Below are mean nearest-neighbour distance and surface energy for 13 films with (001) faces. All numbers come from rigid-ion Morse calculations run in LAMMPS.

```
crystal       crystal structure    film  mean nearest-neighbour distance (Å)  surface energy (J/m²)
GeO2(001)                rutile   4.3 Å                               1.7449                   2.82
Al2O3(001)                 C2/m  10.9 Å                               1.7149                   2.45
SnO2(001)                rutile   6.5 Å                               1.9453                   2.42
Mg2ZnO3(001)               Immm   4.5 Å                               2.0545                   2.03
GeSnO4(001)              P2_1/c  10.3 Å                               1.8719                   1.95
TiGeO4(001)              P2_1/c   9.8 Å                               1.8517                   1.92
CaSnO3(001)                Pnma   8.4 Å                               2.0744                   1.78
ZrGeO4(001)              I4_1/a  10.5 Å                               1.8221                   1.44
SrMgO2(001)                Pnma  10.8 Å                               2.1007                   1.12
NiO(001)              rock salt   4.2 Å                               2.0954                   1.10
MgZnO2(001)            I4_1/amd   4.3 Å                               2.0835                   1.05
MgTiO3(001)                C2/m  11.8 Å                               1.8859                   1.02
SrO(001)              rock salt  10.4 Å                               2.5727                   0.59
```

The mean nearest-neighbour distance mostly runs against the surface energy here, with some exceptions. Not every pair fits. SnO2(001) has 2.42 J/m² for the surface energy and ZrGeO4(001) has 1.44 J/m², but the mean nearest-neighbour distance of SnO2(001) (1.9453 Å) is larger than that of ZrGeO4(001) (1.8221 Å). The mean nearest-neighbour distance ranges from 1.7149 Å for Al2O3(001) to 2.5727 Å for SrO(001).